# Bulk modulus, mean nearest-neighbour distance and longitudinal speed of sound of crystals that contain indium

The table holds 9 crystals that contain indium with their bulk modulus, mean nearest-neighbour distance and longitudinal speed of sound, all calculated with PET-OMat-S+D3(BJ) using UPET 0.3.1.

```
crystal,structure,bulk modulus (GPa),mean nearest-neighbour distance (Å),longitudinal speed of sound (km/s)
GaIn3S6,P1,29.82,2.3552,3.624
Al3In3Bi3AsP2,Cm,49.69,2.5204,3.825
In3As2P,P6_3mc,55.54,2.6000,4.139
AlIn2As2P,I-4m2,63.45,2.5131,4.667
AlInP2,P-4m2,76.41,2.4156,5.798
AlIn3S6,R3,81.68,2.4647,5.149
InHO2,Pa-3,156.95,1.4624,6.172
Y2InN3,Immm,159.69,2.3912,6.541
In2BN3,Cmc2_1,179.57,1.7829,6.656
```

Crystals with a higher longitudinal speed of sound mostly have a higher bulk modulus as well, though not in every case. One exception is AlInP2: its longitudinal speed of sound is higher than that of AlIn3S6 (5.798 km/s against 5.149 km/s), yet its bulk modulus is lower (76.41 GPa against 81.68 GPa).